Calculated mean nearest-neighbour distance and extinction coefficient at 193 nm of crystals of two elements

For 13 crystals of two elements, the table gives the mean nearest-neighbour distance and extinction coefficient at 193 nm as calculated with r2SCAN in VASP 6.6.1.

```
crystal,mean nearest-neighbour distance (Å),extinction coefficient at 193 nm
ZnSe (rock salt),2.661,2.44
Mo3P2 (P4/mbm),2.483,2.28
Al2Te3 (I4_1md),2.607,2.26
Ti5Si3 (P6_3/mcm),2.560,2.22
IrPb (NiAs type),2.782,2.20
Nb5Si3 (P6_3/mcm),2.608,2.19
InTe (I4/mcm),3.025,2.17
In2S3 (Cc),2.461,1.78
TiS2 (Fd-3m),2.427,1.78
TeO2 (P4_12_12),1.885,1.45
TiO2 (Pbca),1.889,1.04
SiC (zinc blende),1.886,1.03
PbO2 (rutile),2.170,0.83
```

As a rule, where the mean nearest-neighbour distance is larger, the extinction coefficient at 193 nm is higher too. One departure is seen for InTe, whose mean nearest-neighbour distance of 3.025 Å is larger than the 2.483 Å of Mo3P2, while its extinction coefficient at 193 nm of 2.17 is lower than the 2.28 of Mo3P2. Averaging the extinction coefficient at 193 nm gives 1.11 over the 3 crystals that contain oxygen and 2.04 over the others. The extinction coefficient at 193 nm ranges from 0.83 for PbO2 to 2.44 for ZnSe.